### Poisson's ratio, transverse speed of sound and maximum zone-centre phonon frequency without LO shift for crystals of space group Pmm2

The table lists Poisson's ratio, transverse speed of sound and maximum zone-centre phonon frequency without LO shift for 19 crystals of space group Pmm2, calculated with SevenNet-0 in SevenNet.

<table>
<tr><th>crystal</th><th>Poisson's ratio</th><th>transverse speed of sound (km/s)</th><th>max. phonon at Γ, no LO shift (cm⁻¹)</th></tr>
<tr><td>CaTi2PbO6</td><td>0.27</td><td>2.6</td><td>768.5</td></tr>
<tr><td>SrTi2PbO6</td><td>0.22</td><td>2.6</td><td>757.0</td></tr>
<tr><td>Ba2SrZr3O9</td><td>0.27</td><td>3.7</td><td>752.7</td></tr>
<tr><td>KLaZr2O6</td><td>0.30</td><td>3.4</td><td>728.0</td></tr>
<tr><td>BaHf2SnO6</td><td>0.28</td><td>2.9</td><td>652.8</td></tr>
<tr><td>BaZr2SnO6</td><td>0.29</td><td>3.1</td><td>636.7</td></tr>
<tr><td>Ca2TiNbO6</td><td>0.34</td><td>3.3</td><td>604.7</td></tr>
<tr><td>ZrHfMo2N4</td><td>0.36</td><td>3.1</td><td>587.6</td></tr>
<tr><td>HfMoN2</td><td>0.35</td><td>3.1</td><td>578.7</td></tr>
<tr><td>GaIn7N8</td><td>0.31</td><td>2.8</td><td>557.0</td></tr>
<tr><td>NbVN2</td><td>0.34</td><td>3.9</td><td>530.3</td></tr>
<tr><td>AlGaPN</td><td>0.32</td><td>3.1</td><td>526.8</td></tr>
<tr><td>NiIrSi2</td><td>0.39</td><td>2.4</td><td>365.9</td></tr>
<tr><td>Si5Ge6Sn</td><td>0.33</td><td>2.5</td><td>335.2</td></tr>
<tr><td>Fe3Co4Ni4Pt</td><td>0.36</td><td>2.2</td><td>249.4</td></tr>
<tr><td>TaNb3Co12</td><td>0.41</td><td>1.9</td><td>235.1</td></tr>
<tr><td>Ni2PdPt</td><td>0.40</td><td>1.9</td><td>220.3</td></tr>
<tr><td>Cu2AgAu</td><td>0.40</td><td>1.5</td><td>201.9</td></tr>
<tr><td>PtRhMo2</td><td>0.40</td><td>2.1</td><td>169.2</td></tr>
</table>

The highest maximum zone-centre phonon frequency without LO shift belongs to CaTi2PbO6 (768.5 cm⁻¹), the lowest to PtRhMo2 (169.2 cm⁻¹). The Poisson's ratio and the maximum zone-centre phonon frequency without LO shift tend to move in opposite directions: a higher Poisson's ratio mostly comes with a lower maximum zone-centre phonon frequency without LO shift.

An exception: ZrHfMo2N4 has a higher Poisson's ratio than Si5Ge6Sn (0.36 against 0.33), while its maximum zone-centre phonon frequency without LO shift is higher (587.6 cm⁻¹ against 335.2 cm⁻¹). Averaged over the 3 crystals that contain platinum, the maximum zone-centre phonon frequency without LO shift is 213.0 cm⁻¹. The remaining crystals average 551.2 cm⁻¹.